Using GPAW with WC, we calculated the shear modulus, elastic constant C12, elastic constant C11 and elastic constant C33 of 10 crystals of three elements. The table summarises these values.

```
crystal  structure  shear modulus (GPa)  C12 (GPa)  C11 (GPa)  C33 (GPa)
InAlSb2      P-4m2                   25       23.2         88       70.1
GaAlSb2      P-4m2                   30       22.3         99       81.4
Al2SbAs      P-4m2                   33       26.5        114       92.5
AlInAs2      P-4m2                   32       29.7        116       90.7
Ga5As4P        I-4                   43       44.9        123      114.3
Cu2CN2      I4/mmm                   25       77.4        141      230.4
Al3AsP2       P3m1                   44       53.5        149      158.0
Al3AsP2      I-4m2                   44       35.3        149      120.8
Al3P2N        P3m1                   47       69.1        162      231.6
GaBP2        P-4m2                   80       38.2        230      230.0
```

There is a general tendency for the elastic constant C33 to be higher in crystals whose elastic constant C12 is higher. Compare InAlSb2 with GaAlSb2. Although the elastic constant C12 of InAlSb2 (23.2 GPa) is higher than that of GaAlSb2 (22.3 GPa), the elastic constant C33 of InAlSb2 (70.1 GPa) is lower than that of GaAlSb2 (81.4 GPa). Averaged over the 3 crystals that contain antimony, the elastic constant C33 is 81.3 GPa, compared with 168.0 GPa for the remaining crystals.